Crystals of space group Fmm2 compared by densities of states near the Fermi level

The following table collects calculated densities of states near the Fermi level for 7 crystals of space group Fmm2. We obtain them with PBEsol in FLEUR. r2SCAN provides the relaxed crystal structures that these calculations start from. The calculations do not produce the mean atomic mass. It follows from the formula.

```
crystal,DOS within 0.2 eV of the Fermi level (states/eV per atom),mean atomic mass (u)
AlCu2Sn3,0.4,85.0
Zr3MoSi2,0.7,71.0
NbWMoSi6,0.3,60.1
ZnCu2PbSe2S2,0.3,77.7
Co2Sn3Pb,0.6,113.5
Ta3MoSi2,0.8,115.8
PtIr7,1.3,192.6
```

When we move to crystals whose density of states near the Fermi level is higher, the mean atomic mass mostly becomes higher too. The tendency does not hold for Zr3MoSi2 and AlCu2Sn3. Although Zr3MoSi2 has a higher density of states near the Fermi level (0.7 states/eV per atom against 0.4 states/eV per atom), its mean atomic mass is lower than that of AlCu2Sn3 (71.0 u against 85.0 u).